Results for point defects in crystals that contain phosphorus: change in volume per atom, maximum gap near the Fermi level and distance to the site's neighbours

For 10 point defects in crystals that contain phosphorus, the change in volume per atom, maximum gap near the Fermi level and distance to the site's neighbours were calculated in VASP 6.6.1 with r2SCAN, and the table collects the results.

```
crystal     crystal structure                      defect  change in volume (%)  max. gap near the Fermi level (eV)  mean distance to neighbours (Å)
B2PN                    P-4m2                    6.25% Si                  3.21                                0.24                             1.96
GaIn3P4                   R3m                    6.25% Se                  1.73                                0.69                             2.66
GaP               zinc blende                      25% Ge                  2.02                                0.75                             2.41
B6P5N                      Cm                       20% S                  0.31                                0.82                             2.02
AlIn2SbP2                Imm2  Ge-doped, cell of 30 atoms                 -1.43                                0.97                             2.55
Al3Sb2P                  Imm2  Sn-doped, cell of 30 atoms                  2.56                                1.06                             2.65
AlAgAs2P2                  C2  Si-doped, cell of 24 atoms                 -0.36                                1.12                             2.38
Al4In4AsP7                 P2   S-doped, cell of 32 atoms                  0.19                                1.68                             2.54
Al4GaP5                  Imm2  Ge-doped, cell of 30 atoms                  0.07                                1.83                             2.40
Al2PN                      Cm   C-doped, cell of 36 atoms                 -2.54                                2.59                             2.04
```

C-doped Al2PN had the largest maximum gap near the Fermi level, 2.59 eV, and B2PN with 6.25% Si the smallest, 0.24 eV. A larger change in volume per atom tended to go with a smaller maximum gap near the Fermi level. S-doped Al4In4AsP7 and Ge-doped AlIn2SbP2 went against this. S-doped Al4In4AsP7 had the larger change in volume per atom, 0.19 % against -1.43 %, but its maximum gap near the Fermi level, 1.68 eV, was larger than the 0.97 eV of Ge-doped AlIn2SbP2. Taken as a group, the 6 crystals that contain aluminium averaged 1.54 eV in maximum gap near the Fermi level, the remaining ones 0.62 eV.